## Results for point defects in crystals that contain molybdenum: distance to the site's neighbours and density of states near the Fermi level

Each row gives distance to the site's neighbours and density of states near the Fermi level for one of 17 point defects in crystals that contain molybdenum. The values come from PBE calculations in the unnamed plane-wave code.

| crystal | crystal structure | defect | mean distance to neighbours (Å) | DOS within 0.4 eV of the Fermi level (states/eV per atom) |
|---|---|---|---|---|
| MoSiC2 | P6_3mc | Sb-doped, cell of 32 atoms | 2.1286 | 0.5 |
| TiMoN2 | P6_3/mmc | V-doped, cell of 32 atoms | 2.1413 | 0.6 |
| WMoN2 | Pmm2 | V-doped, cell of 32 atoms | 2.1563 | 0.5 |
| NbMoN2 | P-6m2 | 6.25% C | 2.2090 | 0.4 |
| Ti4Mo4C5 | Cm | Hf-doped, cell of 26 atoms | 2.2529 | 0.5 |
| CrMo3N4 | P-3m1 | In-doped, cell of 32 atoms | 2.2538 | 0.5 |
| TaMoC2 | P-6m2 | 25% Nb | 2.2792 | 0.5 |
| NbMo3C2N2 | P3m1 | P-doped, cell of 32 atoms | 2.3368 | 0.3 |
| TaMoN2 | P-3m1 | 12.5% P | 2.3643 | 0.4 |
| WMoTe4 | – | Cl-doped, sheet, cell of 36 atoms | 2.4820 | 0.3 |
| Co3Mo | P6_3/mmc | Cu-doped, cell of 24 atoms | 2.5573 | 1.0 |
| W2MoSi6 | Fmmm | Nb-doped, cell of 27 atoms | 2.6457 | 0.2 |
| W2Mo5 | C2/m | Cr-doped, cell of 28 atoms | 2.7140 | 0.6 |
| Ti3MoSi8 | Imm2 | Mg-doped, cell of 60 atoms | 2.7169 | 0.4 |
| Mo | bcc | Ni-doped, cell of 32 atoms | 2.7437 | 0.7 |
| Al5Mo | R-3c | 3.33% Ga | 2.8120 | 0.3 |
| TiMoSi | Ima2 | 12.5% Ta | 2.9615 | 0.8 |

In this table the distance to the site's neighbours and the density of states near the Fermi level show no clear relation.